We calculated the mean nearest-neighbour distance and band gap of 15 crystals of space group P3 with r2SCAN, using VASP 6.6.1, and collect the results here.

| crystal | mean nearest-neighbour distance (Å) | band gap (eV) |
|---|---|---|
| HfSi2CO8 | 1.5398 | 5.39 |
| Ta3Nb3CN2 | 2.1644 | 0.00 |
| ZrTiSi2O8 | 1.7060 | 4.70 |
| Ca3Ag3AsP2 | 2.7756 | 0.00 |
| SiSn3O8 | 1.7976 | 2.98 |
| ZrHf2W3N6 | 2.0927 | 0.00 |
| V2WN3 | 1.9716 | 0.00 |
| Si2GeSnTe8 | 2.5496 | 0.00 |
| Na2SnBiAsS6 | 2.5196 | 1.16 |
| Ti2GeSnO8 | 1.7846 | 4.28 |
| Si2GePbO8 | 1.6587 | 2.44 |
| AlGaIn4N6 | 2.0057 | 0.80 |
| Ta3Mo3C2N | 2.1146 | 0.00 |
| HfSi2PbO8 | 1.6776 | 2.33 |
| Ta2MoN3 | 2.0628 | 0.00 |

The mean nearest-neighbour distance is largest for Ca3Ag3AsP2, with 2.7756 Å, and smallest for HfSi2CO8, with 1.5398 Å. As a rule, the mean nearest-neighbour distance is smaller where the band gap is larger, with some exceptions. The trend does not hold for Na2SnBiAsS6 and V2WN3. With 1.16 eV against 0.00 eV, Na2SnBiAsS6 has the larger band gap, and still its mean nearest-neighbour distance, at 2.5196 Å, is larger than that of V2WN3, at 1.9716 Å.